Films with (110) faces: ionisation energy, band gap and electron affinity

We calculated the ionisation energy, band gap and electron affinity of 11 films with (110) faces. The method was r2SCAN+D3(BJ), and the program was VASP. We did not relax the structures again. They had been relaxed with r2SCAN before.

| crystal | crystal structure | film | ionisation energy (eV) | band gap (eV) | electron affinity (eV) |
|---|---|---|---|---|---|
| CsKF2(110) | P4/mmm | 8.6 Å | 5.5 | 5.2 | 0.349 |
| NaH(110) | rock salt | 11.9 Å | 4.3 | 3.4 | 0.913 |
| CsTlICl(110) | P4mm | 6.8 Å | 5.2 | 3.9 | 1.308 |
| Na3BrCl2(110) | I4/mmm | 5.7 Å | 7.0 | 5.7 | 1.347 |
| Li2SiO3(110) | Cmc2_1 | 4.7 Å | 5.9 | 4.5 | 1.381 |
| AlN(110) | zinc blende | 15.5 Å | 5.8 | 3.3 | 2.538 |
| CuCl(110) | zinc blende | 3.8 Å | 4.8 | 1.8 | 3.023 |
| Mg2Si(110) | antifluorite | 9.0 Å | 4.0 | 0.8 | 3.223 |
| InAs(110) | zinc blende | 4.3 Å | 5.3 | 1.9 | 3.465 |
| AlAs(110) | zinc blende | 6.0 Å | 5.6 | 0.6 | 4.968 |
| SnSeS(110) | Imma | 10.6 Å | 6.0 | 0.9 | 5.195 |

The table shows a trend. When the electron affinity is larger, the band gap is mostly smaller. NaH(110) and Na3BrCl2(110) are a counterexample. With 1.347 eV against 0.913 eV, Na3BrCl2(110) has the larger electron affinity. But its band gap is larger: 5.7 eV, against 3.4 eV for NaH(110). The band gap is largest for Na3BrCl2(110) (5.7 eV) and smallest for AlAs(110) (0.6 eV).